**Calculated electron affinity and ionisation energy of films that contain antimony**

Listed below are 19 films that contain antimony with their electron affinity and ionisation energy. All values were calculated with PBEsol in VASP 6.6.1.

| crystal | crystal structure | film | electron affinity (eV) | ionisation energy (eV) |
|---|---|---|---|---|
| Ga3SbP2(11-20) | P3m1 | 6.0 Å | 4.908 | 5.113 |
| AlGaSbP(11-20) | P3m1 | 6.1 Å | 4.681 | 5.058 |
| AlIn4Sb2P3(11-20) | R3m | 8.6 Å | 3.990 | 4.993 |
| AlGaIn2Sb4(11-20) | P3m1 | 6.7 Å | 4.434 | 4.962 |
| In2SbP(11-20) | R3m | 8.8 Å | 3.950 | 4.862 |
| Be5Sn5Sb6P4(110) | – | 11 Å, P at the surface | 4.765 | 4.795 |
| In5Sb3AsP(11-20) | R3m | 8.9 Å | 3.961 | 4.753 |
| Al2InSb3(100) | I-4m2 | 11.1 Å | 4.277 | 4.723 |
| Al2GaInSb4(11-20) | R3m | 11.0 Å | 4.222 | 4.708 |
| Al2Ga4Sb3As3(010) | Cm | 18.8 Å | 4.417 | 4.661 |
| NaSbO2(001) | C2/c | 8.7 Å | 2.918 | 4.653 |
| GaIn4Sb5(100) | Imm2 | 6.8 Å | 4.495 | 4.617 |
| In5BiSb4(11-20) | R3m | 9.3 Å | 3.837 | 4.480 |
| BiSb3(11-20) | R3m | 8.8 Å | 4.233 | 4.312 |
| SrAl2InSb(11-20) | P3m1 | 4.5 Å | 3.465 | 4.004 |
| KHgSb(11-20) | P6_3/mmc | 9.6 Å | 3.153 | 3.946 |
| SrZn2Sb2(11-20) | P-3m1 | 9.0 Å | 3.072 | 3.776 |
| SrCuSb(11-20) | P6_3/mmc | 8.9 Å | 2.899 | 3.693 |
| KCdSb(100) | P4/nmm | 19.2 Å | 2.987 | 3.258 |

The ionisation energy and the electron affinity broadly rise together: the crystals with a higher ionisation energy mostly have a larger electron affinity. Against this tendency, In2SbP(11-20) has a higher ionisation energy than GaIn4Sb5(100) (4.862 eV against 4.617 eV) and still a smaller electron affinity (3.950 eV against 4.495 eV).